**Crystals that contain tungsten: minimum direct gaps**

Calculations with optB88-vdW in VASP 6.6.1 gave the minimum direct gaps of 6 crystals that contain tungsten. The table shows the results. These calculations start from structures relaxed beforehand with r2SCAN+D3(BJ). Unlike the other columns, the mean atomic mass is not computed. It is fixed by the formula.

<table>
<tr><th>crystal</th><th>structure</th><th>mean atomic mass (u)</th><th>minimum direct gap (eV)</th></tr>
<tr><td>W4Te3Se5</td><td>Pm</td><td>126</td><td>1.0</td></tr>
<tr><td>W2Se3S</td><td>Cm</td><td>106</td><td>1.4</td></tr>
<tr><td>W2Se3S</td><td>C2/m</td><td>106</td><td>1.4</td></tr>
<tr><td>W2Se3S</td><td>P-6m2</td><td>106</td><td>0.7</td></tr>
<tr><td>WSe3</td><td>P4/ncc</td><td>105</td><td>0.5</td></tr>
<tr><td>WMo3S8</td><td>Imm2</td><td>61</td><td>1.5</td></tr>
</table>

Of all crystals here, WMo3S8 has the largest minimum direct gap, with 1.5 eV. At the other end is WSe3, with 0.5 eV. In this set, the minimum direct gap does not follow the mean atomic mass in any clear way. The mean atomic mass of W2Se3S (C2/m) (106 u) is close to that of WSe3 (105 u). The minimum direct gap is not. It is 1.4 eV for W2Se3S (C2/m) and 0.5 eV for WSe3.